Collected below are the substitution energy and maximum atomic spin moment of 9 point defects in crystals that contain oxygen, obtained from PBE calculations carried out with SIESTA 5.4.2.

| crystal | crystal structure | defect | substitution energy (eV) | max. spin moment of an atom (μB) |
|---|---|---|---|---|
| Ca2WMoO8 | I-4 | Y-doped, cell of 24 atoms | -0.186 | 0.31 |
| SiO2 | P6_322 | Ga-doped, cell of 36 atoms | 5.110 | 0.16 |
| Ba2NbRuO6 | Fm-3m | La-doped, cell of 40 atoms | -0.948 | 0.58 |
| MgZn2Cd2O5 | R3m | Ag-doped, cell of 30 atoms | 2.750 | 0.29 |
| YTaO4 | C2/c | Hf-doped, cell of 24 atoms | 2.433 | 0.45 |
| LaYAlGaO6 | R3 | Cd-doped, cell of 40 atoms | 7.594 | 0.08 |
| MgZn2CdO4 | P3m1 | N-doped, cell of 32 atoms | 4.357 | 0.48 |
| VO | R-3m | Mo-doped, cell of 32 atoms | 2.973 | 2.21 |
| ScGaO3 | R-3 | Sn-doped, cell of 40 atoms | 6.771 | 0.28 |

Broadly speaking, maximum atomic spin moment and substitution energy move in opposite directions: the crystals whose maximum atomic spin moment is larger mostly show a lower substitution energy. The tendency is not without exceptions. Thus Mo-doped VO has a larger maximum atomic spin moment than Y-doped Ca2WMoO8 (2.21 μB against 0.31 μB), yet its substitution energy is higher: 2.973 eV compared with -0.186 eV. The highest substitution energy in the table, 7.594 eV, belongs to Cd-doped LaYAlGaO6, whereas La-doped Ba2NbRuO6 has the lowest, -0.948 eV. The defects are neutral, and their energies refer to atoms exchanged with the pure elements.